The table below lists the surface energy, band gap and mean nearest-neighbour distance of 10 films with (010) faces that contain selenium. I calculated all values with PBEsol in GPAW 26.7.0.

```
crystal         crystal structure    film  surface energy (J/m²)  band gap (eV)  mean nearest-neighbour distance (Å)
CsGaSe3(010)               P2_1/c  12.8 Å                    0.1          1.845                                2.632
ZnCd2SeS2(010)               Imm2  12.1 Å                    0.4          1.424                                2.392
ZnCdSe2(010)               Pmc2_1  14.4 Å                    0.3          1.252                                2.482
CuAgSnSe3(010)                 Cm   4.1 Å                    0.3          0.597                                2.398
GeSnTeSe(010)                 R3m   8.4 Å                    0.3          0.555                                2.678
SnPb5Se6(010)                C2/m   6.4 Å                    0.6          0.000                                2.913
Pt2Te3Se(010)                  Cm   8.0 Å                    0.9          0.000                                2.545
Pb6SeS5(010)                 C2/m   6.3 Å                    0.6          0.000                                2.875
Rb2Pd3Se4(010)               Fddd   5.5 Å                    0.7          0.000                                2.618
PdSe2(010)                   Pa-3   9.4 Å                    0.3          0.000                                2.452
```

In most cases, the crystals whose band gap is larger are those whose surface energy is lower. Among the exceptions I count ZnCd2SeS2(010) and GeSnTeSe(010). Here the crystal with the larger band gap, ZnCd2SeS2(010) (1.424 eV against 0.555 eV), has the higher surface energy (0.4 J/m² against 0.3 J/m²).